This file holds surface energy, mean nearest-neighbour distance and work function for 9 films that contain titanium. The values come from PBEsol calculations run in the unnamed plane-wave code.

```
crystal	crystal structure	film	surface energy (J/m²)	mean nearest-neighbour distance (Å)	work function (eV)
Ti2CN(10-10)	R-3m	5.2 Å	3.897	1.94	3.985
TiW2(100)	Fmmm	7.8 Å	3.341	2.58	4.080
TiWC2(11-20)	R-3m	9.1 Å	3.305	2.09	4.296
TiTaAl4(010)	Amm2	3.9 Å	2.007	2.73	4.230
TiPt3(111)	Cu3Au type	13.5 Å	1.988	2.66	5.309
TiNiSi4(11-20)	R-3m	7.3 Å	1.643	2.32	4.592
ZrTiSi2Ge2(100)	C2	4.4 Å	1.495	2.53	4.162
TiVO4(100)	P-42_1m	6.8 Å	0.789	1.82	5.359
TiGa3(111)	Cu3Au type	11.4 Å	0.567	2.69	4.346
```

In most cases, the surface energy is lower where the work function is larger. This is a tendency, not a rule. One exception is TiWC2(11-20). It has a larger work function than ZrTiSi2Ge2(100) (4.296 eV against 4.162 eV), but its surface energy is higher (3.305 J/m² against 1.495 J/m²). Compare TiWC2(11-20) (work function 4.296 eV, surface energy 3.305 J/m²) with TiGa3(111) (work function 4.346 eV, surface energy 0.567 J/m²). The work function is close, the surface energy is clearly different. The highest surface energy belongs to Ti2CN(10-10) (3.897 J/m²). The lowest surface energy belongs to TiGa3(111) (0.567 J/m²).